# Mean nearest-neighbour distance and longitudinal speed of sound of crystals of space group Fm-3m

Here we look at 9 crystals of space group Fm-3m. For each one, the mean nearest-neighbour distance and longitudinal speed of sound were computed with PET-OMat-S+D3(BJ), using UPET, and the results are collected in the table.

```
crystal     mean nearest-neighbour distance (Å)  longitudinal speed of sound (km/s)
Cs2NaYCl6                                 2.868                                3.30
Cs2NaInCl6                                2.799                                3.38
Cs2NaScCl6                                2.762                                3.62
K2InAgF6                                  2.334                                3.88
Sr6GeO8                                   2.284                                5.91
K2SnBr6                                   2.875                                2.56
Rb2SnBr6                                  2.892                                2.39
Cs2SnBr6                                  2.917                                2.07
RbKMn2F6                                  2.306                                5.23
```

Sort the crystals by mean nearest-neighbour distance and then by longitudinal speed of sound, and the second order is exactly the first one reversed. Of all the crystals listed, Cs2SnBr6 has the largest mean nearest-neighbour distance and Sr6GeO8 the smallest mean nearest-neighbour distance, with 2.917 Å and 2.284 Å.